The table holds calculated band gaps. It covers 14 crystals of space group P4mm that contain oxygen. The calculations used PBE in FLEUR MaX-R8.1. The mean atomic mass is taken directly from the formula.

| crystal | mean atomic mass (u) | band gap (eV) |
|---|---|---|
| AlCuO2 | 30.63 | 0.00 |
| CaZrO3 | 35.86 | 3.58 |
| Mg2ZnCdO4 | 36.30 | 0.47 |
| BaCaTi2O6 | 36.91 | 1.63 |
| BaTiO3 | 46.64 | 1.81 |
| Mg2ZnHgO4 | 47.32 | 0.00 |
| SrTi2PbO6 | 48.65 | 1.84 |
| InCuO2 | 52.59 | 0.00 |
| NaBiO2 | 65.99 | 1.23 |
| Zr2Ge2SeO | 70.45 | 0.00 |
| SnPbO3 | 74.78 | 0.96 |
| HfPbO3 | 86.74 | 2.25 |
| AuSbO2 | 87.68 | 0.00 |
| AuBiO2 | 109.49 | 0.00 |

No consistent relation between the mean atomic mass and the band gap appears in this set. Of the crystals listed, 3 contain titanium. Mean band gap: 1.76 eV. Mean for the remainder: 0.77 eV. BaTiO3 and Mg2ZnHgO4 have nearly the same mean atomic mass: 46.64 u and 47.32 u. Their band gap differs clearly: 1.81 eV and 0.00 eV.